**Computed distance to the site's neighbours and change in volume per atom in a set of point defects in crystals that contain boron**

Calculations with PBEsol in the unnamed code gave the distance to the site's neighbours and change in volume per atom of 13 point defects in crystals that contain boron, which are collected in the table.

<table>
<tr><th>crystal</th><th>crystal structure</th><th>defect</th><th>mean distance to neighbours (Å)</th><th>change in volume (%)</th></tr>
<tr><td>UReB4</td><td>Cmmm</td><td>Nb-doped, cell of 24 atoms</td><td>2.74</td><td>−2.1</td></tr>
<tr><td>MoB2</td><td>R-3m</td><td>Mn-doped, cell of 24 atoms</td><td>2.28</td><td>−1.9</td></tr>
<tr><td>ScB2</td><td>P6/mmm</td><td>C-doped, cell of 24 atoms</td><td>1.75</td><td>−1.5</td></tr>
<tr><td>TaB2</td><td>P6/mmm</td><td>Ti-doped, cell of 24 atoms</td><td>2.40</td><td>−0.9</td></tr>
<tr><td>BaB6</td><td>Pm-3m</td><td>Sr-doped, cell of 56 atoms</td><td>3.11</td><td>−0.6</td></tr>
<tr><td>TiB2</td><td>P6/mmm</td><td>Mn-doped, cell of 54 atoms</td><td>2.35</td><td>−0.5</td></tr>
<tr><td>Ga5InBAs7</td><td>R3m</td><td>Cd-doped, cell of 56 atoms</td><td>2.56</td><td>−0.4</td></tr>
<tr><td>YB6</td><td>Pm-3m</td><td>Ta-doped, cell of 28 atoms</td><td>3.04</td><td>0.0</td></tr>
<tr><td>FeCo3B4</td><td>Pm</td><td>Mn-doped, cell of 32 atoms</td><td>2.13</td><td>0.6</td></tr>
<tr><td>Mo3B2</td><td>P4/mbm</td><td>Nb-doped, cell of 30 atoms</td><td>2.63</td><td>0.6</td></tr>
<tr><td>AlB2</td><td>P6/mmm</td><td>Ge-doped, cell of 24 atoms</td><td>2.45</td><td>2.7</td></tr>
<tr><td>B</td><td>R-3m</td><td>Ge-doped, cell of 48 atoms</td><td>2.01</td><td>3.1</td></tr>
<tr><td>RuB2</td><td>Pmmn</td><td>P-doped, cell of 24 atoms</td><td>2.03</td><td>3.7</td></tr>
</table>

A plot of the distance to the site's neighbours against the change in volume per atom for these crystals would show no clear trend. The largest distance to the site's neighbours in the table is that of Sr-doped BaB6, at 3.11 Å, and the smallest is that of C-doped ScB2, at 1.75 Å.